For 12 point defects in crystals that contain silicon I calculated the gap between filled and empty levels and maximum atomic spin moment with r2SCAN, running the calculations in the unnamed plane-wave code. The results are in the table that follows.

```
crystal,crystal structure,defect,gap between filled and empty levels (eV),max. spin moment of an atom (μB)
SnSiO4,C222_1,"Sn vacancy, cell of 23 atoms",1.094,0.667
SiGeO4,C2,"Bi-doped, cell of 36 atoms",0.927,0.251
SiN2,Pa-3,"Co-doped, cell of 48 atoms",0.585,0.803
HfSiN2O,P2_1,"In-doped, cell of 30 atoms",0.514,0.495
ZnSiO3,R-3,"Zn-on-Si antisite, cell of 40 atoms",0.511,0.254
ZrSiO4,I4_1/amd,"Sb-doped, cell of 48 atoms",0.486,0.271
SiB3,Imma,"Tl-doped, cell of 64 atoms",0.312,0.130
LiCrSi2O6,C2/c,"Si vacancy, cell of 39 atoms",0.281,2.302
Si2Ge3SnN8,Pm,"N vacancy (site 3 of 8), cell of 41 atoms",0.263,0.065
SiGeSnN4,P2_1/m,25% B,0.074,0.331
HfSiC2,Cm,"Nb-doped, −1.5% biaxial strain in the (11-20) plane, cell of 32 atoms",0.000,0.095
BaSi2,Pnma,"Re-doped, cell of 24 atoms",0.000,0.731
```

Averaged over the 6 crystals that contain oxygen, the gap between filled and empty levels is 0.636 eV, compared with 0.206 eV for the remaining crystals. As far as this table goes, the maximum atomic spin moment does not follow the gap between filled and empty levels in any recognisable way.